Results for films that contain selenium: ionisation energy, band gap and electron affinity

The following table holds the ionisation energy, band gap and electron affinity of 12 films that contain selenium. All values come from calculations with HSE06@PBE in GPAW. Before these calculations, we relax the crystal structures with r2SCAN.

<table>
<tr><th>crystal</th><th>crystal structure</th><th>film</th><th>ionisation energy (eV)</th><th>band gap (eV)</th><th>electron affinity (eV)</th></tr>
<tr><td>Ca2TeSe(11-20)</td><td>R3m</td><td>7.1 Å</td><td>5.4</td><td>3.017</td><td>2.36</td></tr>
<tr><td>MgPbSe2(11-20)</td><td>R-3m</td><td>4.1 Å</td><td>5.8</td><td>3.007</td><td>2.77</td></tr>
<tr><td>Cs2SeBr6(111)</td><td>Fm-3m</td><td>6.2 Å</td><td>6.8</td><td>2.998</td><td>3.79</td></tr>
<tr><td>ZnSe(110)</td><td>zinc blende</td><td>8.0 Å</td><td>6.4</td><td>2.869</td><td>3.51</td></tr>
<tr><td>Tl3AsSe2S(010)</td><td>Cm</td><td>4.8 Å</td><td>5.0</td><td>2.619</td><td>2.41</td></tr>
<tr><td>Zn3Te2Se(11-20)</td><td>P3m1</td><td>6.4 Å</td><td>5.9</td><td>2.524</td><td>3.40</td></tr>
<tr><td>ZnCd2SeS2(100)</td><td>I-4m2</td><td>8.1 Å</td><td>6.4</td><td>2.394</td><td>3.96</td></tr>
<tr><td>MgCd2Te2Se(010)</td><td>Cm</td><td>11.2 Å</td><td>6.1</td><td>2.393</td><td>3.67</td></tr>
<tr><td>Cs2Se(001)</td><td>Pnma</td><td>10.7 Å</td><td>3.4</td><td>2.312</td><td>1.06</td></tr>
<tr><td>Bi2SeO2(101)</td><td>I4/mmm</td><td>11.1 Å</td><td>5.1</td><td>2.146</td><td>3.00</td></tr>
<tr><td>HfSe2(001)</td><td>P2_1/c</td><td>9.9 Å</td><td>5.7</td><td>1.821</td><td>3.90</td></tr>
<tr><td>Pb2TeSe(001)</td><td>C2/m</td><td>14.5 Å</td><td>4.4</td><td>0.951</td><td>3.42</td></tr>
</table>

The electron affinity is largest for ZnCd2SeS2(100), at 3.96 eV, and smallest for Cs2Se(001), at 1.06 eV. The ionisation energy and the electron affinity tend to move together: where the ionisation energy is higher, the electron affinity is usually larger too. A case that does not fit is the comparison of Ca2TeSe(11-20) (ionisation energy 5.4 eV, electron affinity 2.36 eV) with Pb2TeSe(001) (ionisation energy 4.4 eV, electron affinity 3.42 eV), where the higher ionisation energy is accompanied by a smaller electron affinity.